Volume per atom and density in a set of crystals of four elements

Listed here are 11 crystals of four elements together with their volume per atom and density. The values come from PBEsol calculations run in Quantum ESPRESSO 7.5. Mean atomic masses are derived from the formulas and are not outputs of the calculations.

| crystal | volume per atom (Å³) | density (g/cm³) | mean atomic mass (u) |
|---|---|---|---|
| Ti2NbVO8 (Cmm2) | 10.6 | 4.813 | 30.6 |
| Sc3GaInN5 (I4mm) | 11.2 | 5.790 | 38.9 |
| YNi2GeB2 (I4/mmm) | 12.9 | 6.458 | 50.1 |
| Hf3Fe6Sn2C (P-3m1) | 13.3 | 11.651 | 93.3 |
| ZrTiPb2O6 (Amm2) | 13.5 | 8.005 | 64.9 |
| Ba2ScBiO6 (P4/mmm) | 14.8 | 7.014 | 62.5 |
| HfNbAlC (P-3m1) | 15.3 | 8.434 | 77.6 |
| InNiAuPd (P3m1) | 15.8 | 12.507 | 119.2 |
| ZrMoSiGe (P4/mmm) | 16.0 | 7.476 | 72.0 |
| GeSnPb3C3 (R3m) | 20.5 | 8.576 | 106.1 |
| Cd4Te2SeS (Pm) | 30.3 | 5.589 | 102.0 |

The volume per atom ranges from 10.6 Å³ for Ti2NbVO8 to 30.3 Å³ for Cd4Te2SeS. On the whole, the mean atomic mass and the volume per atom rise together: a higher mean atomic mass mostly goes with a larger volume per atom. One exception is Hf3Fe6Sn2C. Its mean atomic mass of 93.3 u is higher than the 62.5 u of Ba2ScBiO6, but its volume per atom, 13.3 Å³, is smaller than that of Ba2ScBiO6, 14.8 Å³.